## Computed density of states near the Fermi level, mean nearest-neighbour distance, band gap and density of crystals that contain zinc

Below are the density of states near the Fermi level, mean nearest-neighbour distance, band gap and density of 17 crystals that contain zinc. All values were calculated at the LDA level with GPAW 26.7.0.

| crystal | DOS within 0.2 eV of the Fermi level (states/eV per atom) | mean nearest-neighbour distance (Å) | band gap (eV) | density (g/cm³) |
|---|---|---|---|---|
| ZnPb2Te3 (P-3m1) | 0.1 | 3.00 | 0.00 | 8.399 |
| LuZn (CsCl type) | 0.9 | 2.93 | 0.00 | 10.352 |
| ZnTe (rock salt) | 0.5 | 2.79 | 0.00 | 7.359 |
| ZnPbSe2 (R-3m) | 0.1 | 2.73 | 0.00 | 8.068 |
| ZnAg (WC type) | 0.3 | 2.69 | 0.00 | 9.769 |
| Zn2AgAu (Heusler) | 0.2 | 2.67 | 0.00 | 12.311 |
| SrZn5 (P6/mmm) | 0.4 | 2.65 | 0.00 | 6.782 |
| NaZn2Ge2 (I4/mmm) | 0.2 | 2.60 | 0.00 | 5.558 |
| ScZnGe (P-62m) | 0.8 | 2.58 | 0.00 | 6.191 |
| Li2Zn4PdPt (R-3m) | 0.3 | 2.56 | 0.00 | 9.209 |
| ZrZnNi4 (F-43m) | 0.6 | 2.46 | 0.00 | 9.000 |
| Zn2PBr (P-6m2) | 0.1 | 2.45 | 0.00 | 4.838 |
| MnZn3Be3Co (P-4m2) | 0.5 | 2.38 | 0.00 | 6.855 |
| ZnCdPF (P-6m2) | 0.1 | 2.32 | 0.00 | 5.405 |
| Zn2PF (P-6m2) | 0.1 | 2.30 | 0.00 | 4.749 |
| ZnCuO2 (P-4m2) | 0.6 | 1.92 | 0.00 | 6.099 |
| ZnCoO2 (P-6m2) | 0.6 | 1.91 | 0.00 | 6.090 |

Zn2PF shows the lowest density (4.749 g/cm³), and Zn2AgAu the highest (12.311 g/cm³). The mean nearest-neighbour distance and the density broadly rise together. Crystals with a larger mean nearest-neighbour distance mostly also have a higher density. Compare ZnPb2Te3 with Zn2AgAu. The mean nearest-neighbour distance is 3.00 Å for ZnPb2Te3 and 2.67 Å for Zn2AgAu, so it is larger for ZnPb2Te3, yet the density of ZnPb2Te3, 8.399 g/cm³, is lower than the 12.311 g/cm³ of Zn2AgAu. It is usual for LDA to give band gaps below the measured ones.